# Crystals that contain fluorine: mean nearest-neighbour distance and density

Here we compare 11 crystals that contain fluorine. We calculate their mean nearest-neighbour distance and density with PET-OMAD-S, using UPET. Unlike the other columns, the mean atomic mass is not a calculated result but follows from the formula.

| crystal | mean atomic mass (u) | mean nearest-neighbour distance (Å) | density (g/cm³) |
|---|---|---|---|
| K2NaInF6 (Fm-3m) | 33.00 | 2.28 | 3.45 |
| NaTeH6O6F (R3) | 18.11 | 1.21 | 3.19 |
| CaClF (P6_3/mmc) | 31.51 | 2.50 | 2.95 |
| Ba2Cl3F (Pn-3m) | 66.67 | 3.06 | 3.78 |
| SrCa2F6 (I4/mmm) | 31.31 | 2.38 | 3.68 |
| K2ClF (P4/mmm) | 33.16 | 2.95 | 2.14 |
| BaClF (half-Heusler) | 63.93 | 2.95 | 4.01 |
| CsKSiF6 (F-43m) | 34.90 | 2.01 | 3.32 |
| CsKH2F4 (I422) | 31.25 | 1.60 | 3.22 |
| Rb2HgF4 (I4/mmm) | 63.93 | 2.37 | 5.17 |
| RbKBrF (Pmmm) | 55.87 | 3.11 | 3.50 |

Of all entries, RbKBrF shows the largest mean nearest-neighbour distance (3.11 Å), while NaTeH6O6F shows the smallest mean nearest-neighbour distance (1.21 Å). Crystals with a higher mean atomic mass mostly have a larger mean nearest-neighbour distance as well.

Rb2HgF4 and K2ClF break the tendency. The mean atomic mass is higher for Rb2HgF4 (63.93 u, against 33.16 u), while the mean nearest-neighbour distance is smaller for Rb2HgF4 (2.37 Å, against 2.95 Å). SrCa2F6 and CsKH2F4 have nearly the same mean atomic mass, 31.31 u and 31.25 u, yet their mean nearest-neighbour distance differs clearly: 2.38 Å against 1.60 Å.